Computed density and lattice parameter a across crystals of space group P3m1 that contain carbon

Table of density and lattice parameter a, calculated with rVV10 in the unnamed code, covering 11 crystals of space group P3m1 that contain carbon. The mean atomic mass is not a calculated result but follows from the formula.

```
crystal     density (g/cm³)   a (Å)  mean atomic mass (u)
Pb2Te5SeC               7.0  4.2299                127.04
Sn2Te5SeC               6.1  4.1821                107.38
Ge2Te5SeC               6.0  4.0643                 97.14
Si2Te5SeC               5.5  4.0045                 87.24
GeSn6C5                 6.3  3.6874                 70.41
GeSn3C2                 6.0  3.6225                 75.46
Si4Ge5Pb2C              5.5  3.5247                 75.16
Si3Sn4C9                5.2  2.9910                 41.70
Ge5C7                   5.2  2.9801                 37.27
Si2SnC3                 4.4  2.9169                 35.15
AlBTeC                  4.7  2.8984                 44.35
```

Of all entries, Pb2Te5SeC shows the highest density (7.0 g/cm³) and Si2SnC3 the lowest (4.4 g/cm³). The lattice parameter a broadly follows the density: a higher density usually comes with a larger lattice parameter a.

The trend fails for GeSn6C5 and Ge2Te5SeC. Although the density of GeSn6C5 is higher (6.3 g/cm³, against 6.0 g/cm³), its lattice parameter a is smaller, at 3.6874 Å against 4.0643 Å. Averaged over the 4 crystals that contain selenium, the density is 6.2 g/cm³. The remaining crystals average 5.3 g/cm³. In the series Si2Te5SeC 5.5 g/cm³, Ge2Te5SeC 6.0 g/cm³, Sn2Te5SeC 6.1 g/cm³, Pb2Te5SeC 7.0 g/cm³, where a single element is exchanged down its group, each step increases the density.